**Computed net spin moment per atom and formation energy of selected crystals of space group Cm that contain carbon**

We calculated the net spin moment per atom and formation energy of 10 crystals of space group Cm that contain carbon with PBE, using VASP. The results are collected in the table. The mean atomic mass in the table is not a result of the calculations. It follows directly from the formula.

| crystal | mean atomic mass (u) | net moment per atom (μB) | formation energy (eV/atom) |
|---|---|---|---|
| MnSiCO | 27.76 | 0.00 | -0.85 |
| HfVSi8C10 | 28.71 | 0.05 | -0.11 |
| Sc3MnBC3 | 29.58 | 0.25 | -0.47 |
| Sc3FeBC3 | 29.69 | 0.14 | -0.46 |
| TiCrCN | 31.47 | 0.00 | -0.76 |
| Fe3NiC4 | 34.28 | 0.71 | 0.52 |
| Mn6Fe7Mo4C5 | 52.93 | 0.04 | -0.01 |
| Fe2Rh11OsC6 | 75.30 | 0.23 | 0.31 |
| Hf2Ta3CrC6 | 85.32 | 0.16 | -0.61 |
| FePt6C3 | 126.24 | 0.23 | 0.48 |

There is a tendency for the net spin moment per atom to be larger when the formation energy is higher. One exception is Mn6Fe7Mo4C5. Its formation energy is higher than that of Sc3MnBC3 (-0.01 eV/atom against -0.47 eV/atom), and still its net spin moment per atom, at 0.04 μB, is smaller than that of Sc3MnBC3, at 0.25 μB.